Data: density, band gap and mean nearest-neighbour distance of crystals that contain oxygen

The following 9 crystals that contain oxygen are listed with their density, band gap and mean nearest-neighbour distance, as calculated in VASP with MS-PBEl. Mean atomic mass: from the formula, not from the calculations.

| crystal | density (g/cm³) | mean atomic mass (u) | band gap (eV) | mean nearest-neighbour distance (Å) |
|---|---|---|---|---|
| LaCuO3 (cubic perovskite) | 7.22 | 50 | 0.00 | 2.091 |
| LaAgO3 (cubic perovskite) | 7.20 | 59 | 0.00 | 2.210 |
| SnO2 (Pa-3) | 7.36 | 50 | 1.04 | 2.100 |
| SnO2 (P4_2/nmc) | 7.16 | 50 | 1.07 | 2.044 |
| CeO2 (fluorite) | 7.08 | 57 | 2.08 | 2.358 |
| Ba2ZrTiO6 (P4mm) | 6.00 | 51 | 2.10 | 2.202 |
| ScNbO4 (Cmmm) | 4.60 | 34 | 2.42 | 2.005 |
| YScV2O8 (I-4) | 4.40 | 30 | 2.74 | 1.833 |
| MgO2 (Pa-3) | 3.20 | 19 | 4.47 | 1.715 |

- The mean nearest-neighbour distance of CeO2, 2.358 Å, is the largest in the table. That of MgO2, 1.715 Å, is the smallest.
- In most cases, the larger the mean nearest-neighbour distance, the higher the mean atomic mass.
- Compare CeO2 and LaAgO3: mean nearest-neighbour distance 2.358 Å against 2.210 Å, mean atomic mass 57 u against 59 u. Here the larger mean nearest-neighbour distance comes with a mean atomic mass that is lower.